**Crystals that contain silicon compared by volume per atom and formation energy**

The table below gives the calculated volume per atom and formation energy of 8 crystals that contain silicon, obtained with r2SCAN in GPAW. Unlike the other columns, the mean atomic mass comes straight from the formula rather than from the calculations.

```
crystal               volume per atom (Å³)  mean atomic mass (u)  formation energy (eV/atom)
CaSi2 (P6/mmm)                        20.5                    32                       −0.33
ZrTi3Si3Ge (Pm)                       15.8                    49                       −0.78
Mg2SiGeO6 (Cm)                        10.5                    25                       −2.64
Si12GeSnC10 (Amm2)                    11.9                    27                        0.01
ZrTiNb2Si8 (C222)                     14.9                    46                       −0.52
Si4GeC3 (Amm2)                        12.7                    28                        0.19
VIrSi (half-Heusler)                  15.6                    90                       −0.74
Si2Ge3Sn (Cm)                         23.6                    65                        0.06
```

In most cases a crystal with a higher mean atomic mass also has a larger volume per atom. Not every pair fits. VIrSi has a mean atomic mass of 90 u and CaSi2 one of 32 u, yet the volume per atom of VIrSi (15.6 Å³) is smaller than that of CaSi2 (20.5 Å³). At the top end, Si2Ge3Sn reaches a volume per atom of 23.6 Å³, and at the bottom end Mg2SiGeO6 has 10.5 Å³.